The table lists the band gaps of 14 crystals of two elements, which we calculate with LDA in FLEUR. We relax the crystal structures with PBE+D3(BJ) before these calculations. We take the mean atomic mass from the formula, not from the calculations.

```
crystal  structure  band gap (eV)  mean atomic mass (u)
BiI2        I4/mmm            0.0                154.26
LaI3           R-3            2.7                129.90
CdI2          P3m1            2.0                122.07
YI3          P-31m            2.5                117.40
HfSe2    CdI2 type            0.1                112.14
La2Se3        R-3m            1.7                102.95
GaTe      P6_3/mmc            0.0                 98.66
CuBr      wurtzite            0.3                 71.72
TaO2      P6_3/mmc            0.0                 70.98
PdS2     CdI2 type            0.0                 56.85
PbF4        I4/mmm            1.9                 56.64
ZrS2      P6_3/mmc            0.0                 51.78
YCl3          C2/m            4.3                 48.81
GaN        WC type            0.0                 41.87
```

In this table, mean atomic mass and band gap show no clear relation. PdS2 and PbF4 have nearly the same mean atomic mass (56.85 u and 56.64 u), but clearly different values of band gap: 0.0 eV and 1.9 eV.